# Lattice thermal conductivity at 300 K, longitudinal speed of sound and shear modulus across crystals that contain arsenic, computed values

Each of the 6 crystals that contain arsenic in the table was calculated with PET-OMat-S+D3(BJ) in UPET, and the columns give the lattice thermal conductivity at 300 K, longitudinal speed of sound and shear modulus that came out.

| crystal | lattice thermal conductivity at 300 K (W/(m K)) | longitudinal speed of sound (km/s) | shear modulus (GPa) |
|---|---|---|---|
| AlGa2AsP2 (Cm) | 29.79 | 5.90 | 46 |
| GaAs (zinc blende) | 35.17 | 4.76 | 39 |
| AlAs (zinc blende) | 76.17 | 5.82 | 40 |
| Al2AsP (P3m1) | 47.56 | 6.63 | 42 |
| Al3As2P (P3m1) | 50.10 | 6.33 | 41 |
| CdPbAs2 (I-42d) | 3.58 | 3.13 | 13 |

Al2AsP has the highest longitudinal speed of sound in the table, at 6.63 km/s, and CdPbAs2 has the lowest longitudinal speed of sound, at 3.13 km/s. Crystals with a higher longitudinal speed of sound tend to have a higher shear modulus as well, though this is not a strict rule. The tendency does not hold for Al2AsP and AlGa2AsP2. The longitudinal speed of sound of Al2AsP is higher, 6.63 km/s compared with 5.90 km/s, but its shear modulus, 42 GPa, is lower than that of AlGa2AsP2, 46 GPa. Averaged over the 3 crystals that contain phosphorus, the longitudinal speed of sound is 6.29 km/s. For the remaining crystals the average is 4.57 km/s.